Computed energy above the bulk, electron affinity, band gap and layer spacing across sheets that contain oxygen

Collected here are the energy above the bulk, electron affinity, band gap and layer spacing of 12 sheets that contain oxygen, as obtained from PBE+D3(BJ) calculations in VASP.

```
crystal       form  energy above the bulk (J/m²)  electron affinity (eV)  band gap (eV)  layer spacing (Å)
SrH4O3    2 layers                           1.1                     2.2          4.091               5.87
Ti2CO2    3 layers                           0.6                     5.8          0.944               5.93
CdH2O2    2 layers                           0.5                     2.4          1.987               4.62
CaH2O2    4 layers                           0.5                     1.1          3.715               4.78
WO2       4 layers                           0.5                     5.0          1.114               5.04
Ge2CO2    5 layers                           0.4                     6.0          1.480               6.22
HfO2      3 layers                           0.4                     3.2          4.681               4.68
NiO2      4 layers                           0.3                     7.1          0.886               4.45
YIO       3 layers                           0.3                     2.8          3.455               9.13
CuAuO4F2  2 layers                           0.3                     6.0          1.013               4.23
AlClO     3 layers                           0.2                     2.0          5.815               7.87
MnC2O6    2 layers                           0.1                     6.7          1.695               4.90
```

At one end of the range lies AlClO, with a band gap of 5.815 eV. At the other lies NiO2, with 0.886 eV. A tendency can be seen for the electron affinity to be smaller in crystals whose band gap is larger. An exception to the tendency is found in MnC2O6 and Ti2CO2, where the band gap is larger for MnC2O6 (1.695 eV versus 0.944 eV) while the electron affinity of MnC2O6 is larger (6.7 eV versus 5.8 eV). The 3 crystals that contain carbon have a mean band gap of 1.373 eV, the others one of 2.973 eV.